Below you'll find 11 crystals of space group P4/mmm that contain oxygen with their mean nearest-neighbour distance and band gap. These are calculated values. The method was PBEsol, run in CP2K 2026.2. The mean atomic mass is simply taken from the composition.

```
crystal    mean nearest-neighbour distance (Å)  band gap (eV)  mean atomic mass (u)
LaZr2CuO6                                 2.20           0.63                  48.1
Ba2ZrNbO6                                 2.23           0.00                  55.5
LaNbSn2O6                                 2.25           0.00                  56.5
Sr2NbSnO6                                 2.20           0.00                  48.3
BaSc2HfO6                                 2.13           1.59                  50.2
LaAl2BiO6                                 2.05           2.78                  49.8
Ba2NbSnO6                                 2.23           0.00                  58.2
RbHf2GaO6                                 2.07           1.56                  60.8
CaSc2HfO6                                 2.11           1.72                  40.4
NbGaSn2O6                                 2.12           0.66                  49.6
SrCdO2                                    2.46           0.00                  58.0
```

For the 5 crystals that contain niobium, I get a mean band gap of 0.13 eV. The remaining ones give 1.38 eV. Crystals with a larger band gap mostly have a smaller mean nearest-neighbour distance. It is a tendency, not a strict rule. BaSc2HfO6 is one case that doesn't fit. Its band gap of 1.59 eV is larger than the 1.56 eV of RbHf2GaO6. Its mean nearest-neighbour distance of 2.13 Å is larger than the 2.07 Å of RbHf2GaO6.